Crystals of three elements and their density of states near the Fermi level, maximum zone-centre phonon frequency without LO shift and minimum optical phonon frequency

Below are 8 crystals of three elements. The columns give their density of states near the Fermi level, maximum zone-centre phonon frequency without LO shift and minimum optical phonon frequency. These values come from PBE+D3 calculations in CP2K.

| crystal | structure | DOS within 0.2 eV of the Fermi level (states/eV per atom) | max. phonon at Γ, no LO shift (cm⁻¹) | min. optical phonon at Γ (cm⁻¹) |
|---|---|---|---|---|
| AsHSe3 | R-3 | 0.503 | 798.44 | -856 |
| LiAg2Sb | Heusler | 0.116 | 232.84 | 83 |
| Lu2BiAs | R-3m | 0.179 | 165.40 | 78 |
| SrAuSi3 | I4mm | 0.247 | 361.83 | 104 |
| Al2TeSe2 | R-3m | 0.185 | 352.33 | -41 |
| Zn4Bi2S | P4/mmm | 0.378 | 169.23 | -220 |
| BaCa3O | Pm-3m | 0.647 | 212.65 | -141 |
| Zn2HgSe3 | Immm | 0.387 | 186.04 | -62 |

The density of states near the Fermi level mostly falls as the minimum optical phonon frequency grows. A few crystals may break this pattern. Compare SrAuSi3 with Lu2BiAs. The minimum optical phonon frequency is higher for SrAuSi3, at 104 cm⁻¹ against 78 cm⁻¹. The density of states near the Fermi level of SrAuSi3, 0.247 states/eV per atom, is nevertheless higher than that of Lu2BiAs, 0.179 states/eV per atom. Of all crystals here, BaCa3O has the highest density of states near the Fermi level. Its value is 0.647 states/eV per atom. The lowest density of states near the Fermi level is that of LiAg2Sb, at 0.116 states/eV per atom.

Negative entries in the phonon table are imaginary frequencies. Such a frequency shows that the crystal is not stable in the given structure.